A table of mean nearest-neighbour distance, density of states near the Fermi level and Fermi velocity for crystals that contain titanium

We calculated the mean nearest-neighbour distance, density of states near the Fermi level and Fermi velocity of 10 crystals that contain titanium with r2SCAN, using VASP 6.6.1, and collect the results here.

<table>
<tr><th>crystal</th><th>structure</th><th>mean nearest-neighbour distance (Å)</th><th>DOS within 0.2 eV of the Fermi level (states/eV per atom)</th><th>mean Fermi velocity (×10⁵ m/s)</th></tr>
<tr><td>TiNbC2</td><td>R-3m</td><td>2.20</td><td>0.302</td><td>6.5</td></tr>
<tr><td>TiPdSi2</td><td>Pmmm</td><td>2.64</td><td>0.454</td><td>4.7</td></tr>
<tr><td>TiAl2W</td><td>I4/mmm</td><td>2.74</td><td>0.486</td><td>4.6</td></tr>
<tr><td>TiO</td><td>rock salt</td><td>2.13</td><td>0.629</td><td>5.7</td></tr>
<tr><td>TiAlCoCu</td><td>P4mm</td><td>2.50</td><td>0.642</td><td>3.1</td></tr>
<tr><td>TiVAl2</td><td>P4/mmm</td><td>2.73</td><td>0.660</td><td>4.2</td></tr>
<tr><td>TiIn</td><td>P4/mmm</td><td>2.98</td><td>0.712</td><td>4.0</td></tr>
<tr><td>TiInNi2</td><td>Heusler</td><td>2.63</td><td>0.827</td><td>3.1</td></tr>
<tr><td>TiAl2</td><td>Immm</td><td>2.76</td><td>0.857</td><td>3.5</td></tr>
<tr><td>Ti3Cu</td><td>Cu3Au type</td><td>2.80</td><td>1.602</td><td>1.6</td></tr>
</table>

The density of states near the Fermi level is highest for Ti3Cu, with 1.602 states/eV per atom, and lowest for TiNbC2, with 0.302 states/eV per atom. Crystals with a higher density of states near the Fermi level mostly have a lower Fermi velocity, though the trend is not strict. One exception is TiIn, with a density of states near the Fermi level of 0.712 states/eV per atom and a Fermi velocity of 4.0 ×10⁵ m/s, compared with TiAlCoCu, with a density of states near the Fermi level of 0.642 states/eV per atom and a Fermi velocity of 3.1 ×10⁵ m/s. Its density of states near the Fermi level is higher, but its Fermi velocity is higher.